Notes on crystals of space group P4/mmm that contain oxygen: formation energy and band gap

Below you find the formation energy and band gap for 10 crystals of space group P4/mmm that contain oxygen. The numbers are calculated values. We used PBE in SIESTA 5.4.2. Unlike the other columns, the mean atomic mass depends only on the formula.

```json
[
  {"crystal": "AlCoBi2O6", "formation energy (eV/atom)": -1.44, "band gap (eV)": 0.000, "mean atomic mass (u)": 60},
  {"crystal": "SrPbO2", "formation energy (eV/atom)": -2.00, "band gap (eV)": 0.430, "mean atomic mass (u)": 82},
  {"crystal": "W2MoO9", "formation energy (eV/atom)": -2.08, "band gap (eV)": 0.000, "mean atomic mass (u)": 51},
  {"crystal": "SrSi2PbO6", "formation energy (eV/atom)": -2.29, "band gap (eV)": 1.580, "mean atomic mass (u)": 45},
  {"crystal": "Ti2SnPbO6", "formation energy (eV/atom)": -2.41, "band gap (eV)": 1.295, "mean atomic mass (u)": 52},
  {"crystal": "ZrHfSn2O6", "formation energy (eV/atom)": -2.41, "band gap (eV)": 1.774, "mean atomic mass (u)": 60},
  {"crystal": "NaCa2Nb3O10", "formation energy (eV/atom)": -2.79, "band gap (eV)": 1.497, "mean atomic mass (u)": 34},
  {"crystal": "RbCa2Nb3O10", "formation energy (eV/atom)": -2.86, "band gap (eV)": 1.488, "mean atomic mass (u)": 38},
  {"crystal": "Sc2TiAlO6", "formation energy (eV/atom)": -2.86, "band gap (eV)": 0.000, "mean atomic mass (u)": 26},
  {"crystal": "Ca2NbAlO6", "formation energy (eV/atom)": -3.01, "band gap (eV)": 1.044, "mean atomic mass (u)": 30}
]
```

There is no clear link between the band gap and the formation energy here. The 3 crystals that contain aluminium have a mean band gap of 0.348 eV. For the others the mean is 1.152 eV.